## Worked example: effective electron mass, minimum direct gap, density and mean nearest-neighbour distance of crystals of space group Cm

In this example, 10 crystals of space group Cm are compared. Their effective electron mass, minimum direct gap, density and mean nearest-neighbour distance were calculated with r2SCAN+rVV10, using the unnamed plane-wave code.

| crystal | electron mass (mₑ) | minimum direct gap (eV) | density (g/cm³) | mean nearest-neighbour distance (Å) |
|---|---|---|---|---|
| Ge7SnSe8 | 0.24 | 1.014 | 5.40 | 2.564 |
| LaYTa2S8 | 0.37 | 0.749 | 5.06 | 2.442 |
| Al3B4N7 | 0.46 | 3.906 | 2.45 | 1.520 |
| Y2ZrSiO7 | 0.51 | 5.244 | 4.27 | 1.853 |
| Y2SiSnO7 | 0.51 | 4.512 | 4.66 | 1.843 |
| Sc3BiTe2Se4 | 0.67 | 1.148 | 5.57 | 2.746 |
| CuCNO | 1.35 | 2.820 | 3.51 | 1.370 |
| La3LuO6 | 1.42 | 4.302 | 7.44 | 2.302 |
| Sc2SiGeO7 | 2.12 | 5.223 | 3.85 | 1.744 |
| La3ScO6 | 3.14 | 4.040 | 5.95 | 2.218 |

For La3LuO6, the density is highest in the table, at 7.44 g/cm³. For Al3B4N7, it is lowest, at 2.45 g/cm³. A larger mean nearest-neighbour distance mostly goes with a higher density in this table, but not in every case. Not all crystals follow the trend, as Ge7SnSe8 and La3LuO6 show. The mean nearest-neighbour distance is larger for Ge7SnSe8 (2.564 Å versus 2.302 Å), but the density of Ge7SnSe8, 5.40 g/cm³, is lower than that of La3LuO6, 7.44 g/cm³. The table can be split into the 3 crystals that contain lanthanum and the rest. The mean density is 6.15 g/cm³ for the first group and 4.24 g/cm³ for the second.